The table below lists volumes per atom for 11 crystals that contain cadmium, calculated with PET-MAD-S 1.6 in UPET. Unlike the other columns, the mean atomic mass was not calculated but derived from the formula.

| crystal | mean atomic mass (u) | volume per atom (Å³) |
|---|---|---|
| ZnCdO2 (Pmn2_1) | 52.4 | 13.66 |
| Zn2CdHg3O6 (P3m1) | 78.4 | 15.10 |
| CdCu2Sn (P-6m2) | 89.6 | 18.35 |
| BeCdHgSe3 (P3m1) | 93.2 | 25.01 |
| AlCd2AgSe4 (Amm2) | 84.4 | 27.04 |
| Zn3CdTe2Se2 (P3m1) | 90.2 | 27.12 |
| CdCu2GeTe4 (I-4) | 102.8 | 28.76 |
| ZnCdCuTe3 (Imm2) | 104.0 | 29.30 |
| SrCaCd4Sb4 (P-3m1) | 106.4 | 29.80 |
| Mg3Cd4Te6Se (R3m) | 97.7 | 33.62 |
| Cd2Hg5Te7 (R3m) | 151.5 | 35.45 |

In general, the mean atomic mass is higher where the volume per atom is larger. Compared with ZnCdCuTe3, Mg3Cd4Te6Se has a larger volume per atom, 33.62 Å³ against 29.30 Å³. Its mean atomic mass, however, is lower: 97.7 u against 104.0 u. Averaged over the 5 crystals that contain tellurium, the volume per atom is 30.85 Å³, against 21.49 Å³ for the remaining crystals.